Using VASP with r2SCAN, the minimum direct gap and density of 12 crystals of four elements were calculated, and they are listed in the following table.

```
crystal,structure,minimum direct gap (eV),density (g/cm³)
KHf2BiO6,P4/mmm,3.31,8.530
TaAlPb2O6,Pmm2,1.89,9.735
BaSr2Ti3O9,P4/mmm,2.53,5.424
Mg2Cd2Te3Se,Fmm2,1.90,4.683
Ba2ScNbO6,Pmm2,1.73,5.958
Sc2BeP2S,P-6m2,1.47,2.503
SrNbNO2,P4mm,2.24,5.376
Zn2HgSe2S,Imm2,0.85,6.078
Cu2WSnO6,R-3,0.83,7.939
NaLaHf2O6,I-42m,4.62,7.753
YSc2InN4,I4/mmm,1.08,5.736
Al3BiSbAs,P3m1,0.28,4.806
```

For these crystals, knowing the density says little about the minimum direct gap. TaAlPb2O6 has the highest density in the table, 9.735 g/cm³, and Sc2BeP2S has the lowest, 2.503 g/cm³.